Calculated mean nearest-neighbour distance, density of states near the Fermi level and work function of films that contain aluminium

For each of 12 films that contain aluminium, the mean nearest-neighbour distance, density of states near the Fermi level and work function given in the table were obtained from PBEsol calculations carried out with VASP.

```
crystal          crystal structure                     film  mean nearest-neighbour distance (Å)  DOS within 0.2 eV of the Fermi level (states/eV per atom)  work function (eV)
Al3Ni2(0001)                 P-3m1                    9.7 Å                               2.4031                                                      0.256               4.081
Al6Ag(11-20)                   R-3                    7.5 Å                               2.7508                                                      0.365               4.202
Al6In(100)                    C2/m                   14.2 Å                               2.7870                                                      0.441               4.030
Al2CuRu(110)                P4/mmm                    6.4 Å                               2.5479                                                      0.442               4.805
Sr5Al12Sn8(100)                  –  11 Å, Sn at the surface                               2.8397                                                      0.460               3.874
AlGaNiPd(110)                 P4mm                    8.3 Å                               2.4682                                                      0.462               4.809
TiAlNiRu(110)                 P4mm                    8.6 Å                               2.4924                                                      0.487               4.587
Al2Ni(001)                       –  12 Å, Ni at the surface                               2.5331                                                      0.565               4.527
TiNbAl6(010)                  C2/m                    7.6 Å                               2.6791                                                      0.630               4.411
Al2RhIr(110)                P4/mmm                    4.2 Å                               2.5607                                                      0.643               4.979
Al3Co5Pt2(110)                   –  10 Å, Pt at the surface                               2.4471                                                      0.978               5.424
AlCoCuIr(110)                    –   8 Å, Co at the surface                               2.4657                                                      1.020               5.035
```

The highest density of states near the Fermi level in the table belongs to AlCoCuIr(110), with 1.020 states/eV per atom. At the other end of the range lies Al3Ni2(0001), with 0.256 states/eV per atom. For most pairs of crystals in the table, the one with the higher density of states near the Fermi level also has the larger work function. Sr5Al12Sn8(100) and Al6Ag(11-20) go against this tendency. Sr5Al12Sn8(100) has the higher density of states near the Fermi level of the two (0.460 states/eV per atom against 0.365 states/eV per atom). Yet its work function is smaller: 3.874 eV against 4.202 eV. Sr5Al12Sn8(100) and AlGaNiPd(110) have nearly the same density of states near the Fermi level (0.460 states/eV per atom and 0.462 states/eV per atom), yet their work function values differ clearly, at 3.874 eV against 4.809 eV.